### Calculated change in volume per atom and maximum gap near the Fermi level for point defects in crystals that contain oxygen

Using Quantum ESPRESSO, the change in volume per atom and maximum gap near the Fermi level of the 10 point defects in crystals that contain oxygen collected in this table were computed with PBEsol.

| crystal | crystal structure | defect | change in volume (%) | max. gap near the Fermi level (eV) |
|---|---|---|---|---|
| ScAl2InO6 | R3 | 25% Si | -1.55 | 2.580 |
| BaTiO3 | R3m | Ca-doped, cell of 45 atoms | -1.18 | 2.301 |
| Au2O3 | Fdd2 | F-doped, cell of 30 atoms | 0.80 | 0.557 |
| HfO2 | P2_12_12 | 12.5% N | 1.34 | 2.088 |
| Li4CrMoO8 | Amm2 | Mg-doped, cell of 28 atoms | 1.35 | 2.670 |
| MgCd3O4 | P-43m | 16.7% Y | 1.77 | 0.481 |
| La3YO6 | Pm | 16.7% F | 1.99 | 3.075 |
| LiNbO2 | P6_3/mmc | Na-doped, cell of 32 atoms | 2.30 | 1.669 |
| MgZn2CdO4 | Pm | 25% In | 4.77 | 0.520 |
| SiGeO4 | P2_1/c | 25% In | 7.38 | 2.408 |

Among these crystals, SiGeO4 with 25% In has the largest change in volume per atom, 7.38 %, and ScAl2InO6 with 25% Si the smallest change in volume per atom, -1.55 %. Within this set, the change in volume per atom does not follow the maximum gap near the Fermi level in any obvious way.